Computed minimum direct gap, electron affinity and ionisation energy for sheets that contain scandium

Below are calculated values for 7 sheets that contain scandium. The table gives the minimum direct gap, electron affinity and ionisation energy, computed with PBE in CP2K.

| crystal | minimum direct gap (eV) | electron affinity (eV) | ionisation energy (eV) |
|---|---|---|---|
| Sc2SnTe4 | 1.0 | 4.466 | 5.094 |
| Sc2ZnSe4 | 1.2 | 4.356 | 5.506 |
| Sc4SeS5 | 1.3 | 5.308 | 6.590 |
| Sc2CdSe4 | 1.5 | 4.169 | 5.538 |
| NaScI4 | 1.6 | 4.567 | 6.189 |
| MgSc2Se4 | 1.9 | 4.221 | 5.716 |
| ScTeCl | 2.1 | 4.918 | 6.964 |

The minimum direct gap is largest for ScTeCl (2.1 eV) and smallest for Sc2SnTe4 (1.0 eV). Crystals with a larger minimum direct gap mostly have a higher ionisation energy as well. An exception to the trend: MgSc2Se4 has a larger minimum direct gap than Sc4SeS5 (1.9 eV against 1.3 eV), but a lower ionisation energy (5.716 eV against 6.590 eV).